### Lattice thermal conductivity at 300 K and volume per atom in crystals of space group P3m1

The table below lists 9 crystals of space group P3m1. For each crystal it gives the lattice thermal conductivity at 300 K and volume per atom. All values were calculated with PET-OMat-S in UPET 0.3.1.

```
crystal      lattice thermal conductivity at 300 K (W/(m K))  volume per atom (Å³)
BeCd5Te4Se2                                             2.41                  31.8
B2PN                                                   39.85                   8.8
MgZn5Se2S4                                             10.32                  21.8
Al3Ga2InP6                                             28.77                  21.7
Cd5HgTe4Se2                                             1.55                  34.3
Mg2ZnCdTe4                                              4.12                  33.8
Mg2ZnCdO4                                              19.76                  13.4
Mg2ZnCdSe4                                              5.35                  26.9
Mg2ZnCdS4                                               8.02                  23.1
```

There is a tendency in the table. Crystals with a larger volume per atom generally show a lower lattice thermal conductivity at 300 K. It holds for most crystals, but not necessarily for all. The trend has exceptions, and Al3Ga2InP6 and Mg2ZnCdO4 are one example. Al3Ga2InP6 has a larger volume per atom than Mg2ZnCdO4 (21.7 Å³ versus 13.4 Å³). Still, the lattice thermal conductivity at 300 K of Al3Ga2InP6 is higher (28.77 W/(m K) versus 19.76 W/(m K)). A similar volume per atom does not mean a similar lattice thermal conductivity at 300 K. MgZn5Se2S4 has 21.8 Å³ and Al3Ga2InP6 has 21.7 Å³. Yet their lattice thermal conductivity at 300 K values are 10.32 W/(m K) and 28.77 W/(m K).

A calculation does not prove that a crystal can be made. Some of these crystals exist only on paper.